A survey of formation energy, elastic constant C13 and elastic constant C12 in crystals that contain strontium

The table below lists the formation energy, elastic constant C13 and elastic constant C12 of 9 crystals that contain strontium, all calculated with SevenNet-l3i5+D3(BJ) in SevenNet 0.13.0.

```
crystal,formation energy (eV/atom),C13 (GPa),C12 (GPa)
Sr2I3Br (P3m1),-2.091,9,10.32
Sr2Ca2BiSbO (I4mm),-1.672,28,41.44
BaSrSO (R3m),-2.414,39,41.72
Ba2SrNb2O8 (R-3m),-2.862,65,40.60
Sr3Nb2O8 (R-3m),-2.877,71,44.52
Sr2ScNbO6 (P4/mmm),-3.104,73,77.96
Sr3TaGa3Si2O14 (P321),-2.744,74,65.32
Sr2HfTiO6 (P4mm),-3.337,85,110.26
Sr2NbAlO6 (P4/mmm),-2.989,102,105.91
```

The elastic constant C12 is highest for Sr2HfTiO6 (110.26 GPa) and lowest for Sr2I3Br (10.32 GPa). There is a general tendency for the elastic constant C12 to be higher where the elastic constant C13 is higher. Compare Ba2SrNb2O8 with Sr2Ca2BiSbO. Although Ba2SrNb2O8 has the higher elastic constant C13 (65 GPa versus 28 GPa), its elastic constant C12 of 40.60 GPa is lower than that of Sr2Ca2BiSbO, which is 41.44 GPa.